In this section we compare 9 crystals that contain aluminium. With rev-vdW-DF2 in VASP, we calculate their minimum direct gaps, which the table lists. The calculations use crystal structures that we relax beforehand with PBE. The mean atomic mass does not come from the calculations. It follows directly from the chemical formula.

```
crystal             mean atomic mass (u)  minimum direct gap (eV)
LaYAl2O6 (R32)                      37.8                     4.56
Al5GaN6 (Cm)                        24.1                     3.60
ZrAl2PbO6 (R32)                     44.8                     2.90
AlP (wurtzite)                      29.0                     2.36
Ca2TaAlO6 (P4/mmm)                  38.4                     2.33
InAlN2 (R-3m)                       42.5                     2.11
YAlN2 (C2/m)                        36.0                     2.01
ScAlN2 (P4/mmm)                     25.0                     0.71
Sc2AlN3 (I4/mmm)                    26.5                     0.40
```

At 4.56 eV, the minimum direct gap of LaYAl2O6 is the largest minimum direct gap in the table. The smallest minimum direct gap belongs to Sc2AlN3, with 0.40 eV. We find no clear connection between the minimum direct gap and the mean atomic mass of these crystals. AlP and Ca2TaAlO6 have nearly the same minimum direct gap (2.36 eV and 2.33 eV), but their mean atomic masses differ clearly (29.0 u and 38.4 u). Taking the 3 crystals that contain oxygen as one group, we obtain a mean minimum direct gap of 3.26 eV. The other crystals give 1.86 eV.